Band gap and mean nearest-neighbour distance for crystals that contain chlorine

Listed are 8 crystals that contain chlorine with their band gap and mean nearest-neighbour distance, all computed at the PBE level in GPAW.

| crystal | band gap (eV) | mean nearest-neighbour distance (Å) |
|---|---|---|
| CsCl (rock salt) | 4.859 | 3.530 |
| K3BrCl2 (P3m1) | 4.378 | 3.221 |
| Ba2HCl2F (P-4m2) | 3.935 | 2.868 |
| Na2YAuCl6 (Fm-3m) | 1.889 | 2.854 |
| CsGeCl3 (cubic perovskite) | 1.034 | 2.886 |
| CuBiSCl2 (Cmcm) | 0.630 | 2.557 |
| KCuCl2 (P4/mmm) | 0.175 | 2.884 |
| KSnAsCl2 (P-6m2) | 0.000 | 2.792 |

- The band gap is largest for CsCl and smallest for KSnAsCl2, at 4.859 eV and 0.000 eV.
- As a rule, the mean nearest-neighbour distance is larger where the band gap is larger.
- Ba2HCl2F and CsGeCl3 run against the tendency. Ba2HCl2F has the larger band gap, 3.935 eV against 1.034 eV, yet the smaller mean nearest-neighbour distance, 2.868 Å against 2.886 Å.